We calculate the density of states near the Fermi level, minimum optical phonon frequency and mean nearest-neighbour distance of 6 crystals that contain nitrogen with r2SCAN, using VASP, and collect the results in the table below. Only the mean atomic mass derives from the formula itself, not from the calculations.

```
crystal          DOS within 0.2 eV of the Fermi level (states/eV per atom)  mean atomic mass (u)  min. optical phonon at Γ (cm⁻¹)  mean nearest-neighbour distance (Å)
Al4Sb3N (P-43m)                                                      0.271                    61                               79                                2.251
InBSbN (P3m1)                                                        0.116                    65                               68                                1.901
ZrNbCN (P4/mmm)                                                      0.363                    53                              197                                2.261
HfGeN2 (P4/mmm)                                                      0.342                    70                             -212                                2.266
CdGeN2 (R-3m)                                                        0.141                    53                               84                                1.869
Ga4N (Pm-3m)                                                         0.501                    59                             -141                                2.325
```

The density of states near the Fermi level ranges from 0.116 states/eV per atom for InBSbN to 0.501 states/eV per atom for Ga4N. The data show a broad trend in which the mean nearest-neighbour distance is larger where the density of states near the Fermi level is higher. Compared with HfGeN2, ZrNbCN has a higher density of states near the Fermi level (0.363 states/eV per atom against 0.342 states/eV per atom) but a smaller mean nearest-neighbour distance (2.261 Å against 2.266 Å), contrary to the trend.

We mark imaginary frequencies with a minus sign in the phonon table. Their presence shows that this form of the structure is not stable.